Using UPET 0.3.1 with PET-OMAD-S, the entropy at 298 K, elastic constant C44 and elastic constant C33 were computed for 12 crystals of four elements. The table below summarises the results.

| crystal | structure | entropy at 298 K (J/(K·mol of atoms)) | C44 (GPa) | C33 (GPa) |
|---|---|---|---|---|
| Rb2HgSnTe4 | I-42m | 52.02 | 6.16 | 38.20 |
| MgCd2Te2S | I-4m2 | 41.54 | 16.03 | 52.99 |
| InBSbN | R3m | 23.33 | 26.33 | 201.12 |
| AlIn2Sb2As | I-4m2 | 38.91 | 31.49 | 70.50 |
| Cu2ZnSnSe4 | I-42m | 38.66 | 34.46 | 81.68 |
| Al2InAs2P | I-4m2 | 29.91 | 41.09 | 93.14 |
| Al4SbAs2P | P-42m | 28.10 | 45.57 | 98.31 |
| ZnCu2GeS4 | I-42m | 30.28 | 46.99 | 109.48 |
| CaMgSi2O6 | R-3 | 12.79 | 48.87 | 236.33 |
| MgSnB2O6 | R-3 | 13.32 | 68.02 | 199.76 |
| YScIn2N4 | R-3m | 21.66 | 71.17 | 310.05 |
| GaB2SbAs2 | I-4m2 | 24.22 | 73.03 | 165.25 |

Crystals with a higher entropy at 298 K tended to have a lower elastic constant C33. Compared with MgSnB2O6, InBSbN had a higher entropy at 298 K, 23.33 J/(K·mol of atoms) against 13.32 J/(K·mol of atoms), and yet a higher elastic constant C33, 201.12 GPa against 199.76 GPa, contrary to the tendency.

The 3 crystals that contain boron had a mean entropy at 298 K of 20.29 J/(K·mol of atoms), compared with 32.65 J/(K·mol of atoms) for the others. No crystal in the table exceeded Rb2HgSnTe4 in entropy at 298 K (52.02 J/(K·mol of atoms)), and none fell below CaMgSi2O6 (12.79 J/(K·mol of atoms)).